## Table of distance to the site's neighbours and change in volume per atom: oxygen-doped crystals that contain nitrogen

Below are distance to the site's neighbours and change in volume per atom of 14 oxygen-doped crystals that contain nitrogen, all computed with GFN1-xTB in tblite.

```
crystal  crystal structure                                                                defect  mean distance to neighbours (Å)  change in volume (%)
ZrTi4N5               I4/m                                             O-doped, cell of 30 atoms                             2.16                   0.5
B4PN3                   Cm                                             O-doped, cell of 40 atoms                             1.50                  -0.3
Si5GeN8                 Pm                                             O-doped, cell of 28 atoms                             1.79                   1.6
HfTi5N6               C2/m                                             O-doped, cell of 24 atoms                             2.15                   0.5
Ti6CN5                C2/m                                             O-doped, cell of 24 atoms                             2.15                   0.7
BN                    Fmm2   O-doped, +0.75% biaxial strain in the (010) plane, cell of 24 atoms                             1.49                  -5.1
ScGa5N6                 R3                                             O-doped, cell of 24 atoms                             2.12                   2.8
V2N                  P-31m                                             O-doped, cell of 27 atoms                             2.03                   0.1
AlB5N6                  R3                                             O-doped, cell of 48 atoms                             1.60                   1.1
Ti4CN                I-4m2                                             O-doped, cell of 30 atoms                             2.15                   0.2
TiN                 I4/mmm      O-doped, −1% biaxial strain in the (001) plane, cell of 32 atoms                             2.16                   0.3
V3CN2                P-3m1                                             O-doped, cell of 24 atoms                             2.07                   0.1
GaN                 Cmc2_1  O-doped, +1.5% biaxial strain in the (11-20) plane, cell of 32 atoms                             2.11                   1.5
B3P2N               Cmc2_1                                             O-doped, cell of 48 atoms                             1.79                   1.3
```

Here change in volume per atom says little about distance to the site's neighbours. Mean distance to the site's neighbours: 1.59 Å for the 4 crystals that contain boron, 2.09 Å for the rest.